# Band gap and effective electron mass of crystals that contain germanium

We calculated the band gap and effective electron mass of 13 crystals that contain germanium with r2SCAN. The calculations used the unnamed code. The table gives the results. Unlike the other columns, the mean atomic mass needs no calculation. The formula gives it.

```
crystal               structure  mean atomic mass (u)  band gap (eV)  electron mass (mₑ)
Cd2SiGeAs2P2                 C2                  67.2            1.2               0.098
GeP2H5CI3                  Amm2                  44.4            1.1               0.412
Zn4SiGeSn2O12                R3                  39.6            2.5               0.253
Zn4SiGeO8                   I-4                  35.0            3.0               0.317
Si13Ge                       R3                  31.3            0.8               0.263
Si2Ge3Sn                 Cmc2_1                  65.5            0.5               0.129
ZrGe2SnO6                 Fm-3m                  45.1            1.9               0.318
HfGeO3         cubic perovskite                  59.8            1.8               0.296
HfGeO4                 I4_1/amd                  52.5            5.1               0.468
Si3GeO8                    P2/m                  23.7            4.9               0.490
SiGe3O8                      C2                  31.2            4.6               0.492
SiGeO4                    P-6m2                  27.5            5.0               0.536
CsKGe2I6                    R3m                 107.9            1.2               0.315
```

The effective electron mass is largest for SiGeO4, at 0.536 mₑ, and smallest for Cd2SiGeAs2P2, at 0.098 mₑ. In most cases, a larger band gap goes with a larger effective electron mass. An exception is Zn4SiGeSn2O12. Its band gap of 2.5 eV is larger than the 1.1 eV of GeP2H5CI3. Its effective electron mass of 0.253 mₑ is smaller than the 0.412 mₑ of GeP2H5CI3. The 8 crystals that contain oxygen have a mean effective electron mass of 0.396 mₑ. The others have a mean of 0.243 mₑ.